### Poisson's ratio and Young's modulus for a set of crystals of four elements

The Poisson's ratio and Young's modulus given here for 9 crystals of four elements were calculated, with SevenNet-l3i5 as the method and SevenNet as the code.

```
crystal      structure  Poisson's ratio  Young's modulus (GPa)
HfRuPb2O6         C2/m           0.3840                 121.55
MgCd2SeS2         P3m1           0.3520                  43.25
Hf3Co3Si2Ge        P-6           0.3490                 160.30
Al3In2CuO8          Cm           0.3417                 139.19
ZrHfVN3           P3m1           0.3162                 249.06
LuScAl2O6       P2_1/c           0.3025                 172.06
Ti2NbVGe8         C222           0.2839                 149.37
Ba2SrSn3O9       P-3m1           0.2391                 219.37
Ba2GePbO6       P4/mmm           0.2252                 179.89
```

In most cases, the crystal with the higher Poisson's ratio has the lower Young's modulus. Compare ZrHfVN3 and Ti2NbVGe8: ZrHfVN3 has a higher Poisson's ratio, 0.3162 against 0.2839, and still its Young's modulus of 249.06 GPa is higher than the 149.37 GPa of Ti2NbVGe8.